The defect formation energy and gap between filled and empty levels of point defects in crystals that contain selenium

The following data cover 13 point defects in crystals that contain selenium. Their defect formation energy and gap between filled and empty levels were calculated with rev-vdW-DF2, using VASP.

\begin{tabular}{lrrrr}
\hline
crystal & crystal structure & defect & defect formation energy (eV) & gap between filled and empty levels (eV) \\
\hline
SnBiSbSe4 & R3m & Bi vacancy, cell of 27 atoms & 2.30 & 0.00 \\
WMoTe3Se & P3m1 & Cu interstitial, cell of 25 atoms & 1.51 & 0.00 \\
BiSbTe2Se & P2/m & Sb vacancy, cell of 29 atoms & 2.23 & 0.00 \\
Mo4Te2SeS5 & P3m1 & Mo vacancy (site 4 of 4), cell of 35 atoms & 5.37 & 0.00 \\
WMoSe3S & P3m1 & S vacancy (next to 3 Mo), cell of 35 atoms & 3.42 & 0.00 \\
Mo4Te3Se2S3 & Cm & Mo vacancy (next to 2 S, 2 Se and 2 Te), cell of 23 atoms & 4.38 & 0.04 \\
Ge2TeSe & R3m & Te vacancy, cell of 27 atoms & 2.38 & 0.12 \\
WMo3Se8 & P-6m2 & Se vacancy (site 3 of 4), cell of 35 atoms & 2.97 & 0.29 \\
Bi2SeO5 & Aem2 & Se vacancy, cell of 31 atoms & 6.26 & 0.48 \\
WSeS & P3m1 & S interstitial, cell of 37 atoms & 1.24 & 0.55 \\
W2Mo2Se7S & P3m1 & Se vacancy (site 1 of 7), cell of 35 atoms & 2.97 & 0.59 \\
W2SeS3 & P3m1 & S vacancy (site 2 of 3), cell of 23 atoms & 3.46 & 0.60 \\
W2TeSe3 & P3m1 & Se-on-Te antisite, cell of 24 atoms & -0.91 & 0.85 \\
\hline
\end{tabular}

The mean gap between filled and empty levels is 0.41 eV for the 7 crystals that contain tungsten and 0.11 eV for the remainder. No clear pattern links the gap between filled and empty levels to the defect formation energy in these data. Defect energies refer to neutral defects, with atoms exchanged with the pure elements.